Table of density and mean nearest-neighbour distance for crystals that contain germanium

The following data cover 12 crystals that contain germanium. Their density and mean nearest-neighbour distance were calculated with r2SCAN, using the unnamed plane-wave code. Unlike the other values, the mean atomic mass is fixed by the formula and was not calculated.

| crystal | structure | mean atomic mass (u) | density (g/cm³) | mean nearest-neighbour distance (Å) |
|---|---|---|---|---|
| BaIrGe | P4/nmm | 134.1 | 7.54 | 2.765 |
| ScGeBiTe4 | Cmme | 119.6 | 6.26 | 2.962 |
| Pt2SiGe3 | Pn-3m | 106.0 | 9.98 | 2.581 |
| Ge5Sn3 | Pm | 89.9 | 5.48 | 2.560 |
| Si3Ge5Pb2 | I-4m2 | 86.2 | 5.73 | 2.489 |
| Sr6GeSnO2 | Pmma | 74.9 | 4.70 | 2.748 |
| Ni7PtSiGe7 | Cm | 71.4 | 8.76 | 2.334 |
| Si2GeSn | P-4m2 | 61.9 | 4.25 | 2.475 |
| Ni4SiGe | Pmn2_1 | 55.9 | 8.34 | 2.321 |
| LiCoNiGe | F-43m | 49.3 | 7.57 | 2.413 |
| ZrSiGeN4 | Cm | 35.4 | 5.32 | 1.832 |
| YNbSiGeO8 | I-4m2 | 34.2 | 4.95 | 1.762 |

- Of the crystals listed, ScGeBiTe4 has the largest mean nearest-neighbour distance (2.962 Å) and YNbSiGeO8 the smallest mean nearest-neighbour distance (1.762 Å).
- On the whole, a larger mean nearest-neighbour distance goes with a higher mean atomic mass.
- Sr6GeSnO2 is an exception: its mean nearest-neighbour distance is larger than that of Ge5Sn3 (2.748 Å against 2.560 Å), yet its mean atomic mass is lower (74.9 u against 89.9 u).
- With mean nearest-neighbour distances of 2.765 Å and 2.748 Å, BaIrGe and Sr6GeSnO2 are hardly distinguishable by mean nearest-neighbour distance, yet the mean atomic mass is 134.1 u for the one and 74.9 u for the other.